Computed band gaps for crystals that contain sulfur

We calculated the band gaps of 16 crystals that contain sulfur with LDA, using FLEUR, and collected the results in this table. All geometries were relaxed with HSE06+D3 first, and the values here were calculated on those. The mean atomic mass column comes straight from the chemical formula, not from the calculations.

```
crystal      structure  mean atomic mass (u)  band gap (eV)
CS2             rutile                  25.4          2.963
ZrTiS6              Pm                  41.4          0.440
SiSeS             P2/m                  46.4          0.449
ZrS3            P2_1/m                  46.9          0.938
MoS2          P6_3/mmc                  53.4          0.881
Mg2Sc2Te2S3      P-3m1                  54.4          1.564
Mo2SeS3             Pm                  61.2          0.867
HfS3            P2_1/m                  68.7          0.864
Mg2In2Te2S3      P-3m1                  70.0          1.113
InS           P6_3/mmc                  73.4          0.656
InS               R-3m                  73.4          0.615
Sc2Te2S           R-3m                  75.4          0.000
InBiS3             R3m                  84.0          1.132
PtS2         CdI2 type                  86.4          0.556
W2TeSe2S          P3m1                 114.2          0.678
HgS             P3_221                 116.3          1.503
```

CS2 comes out on top for band gap with 2.963 eV, while Sc2Te2S sits at the bottom with 0.000 eV. Knowing the mean atomic mass of a crystal here doesn't tell you much about its band gap.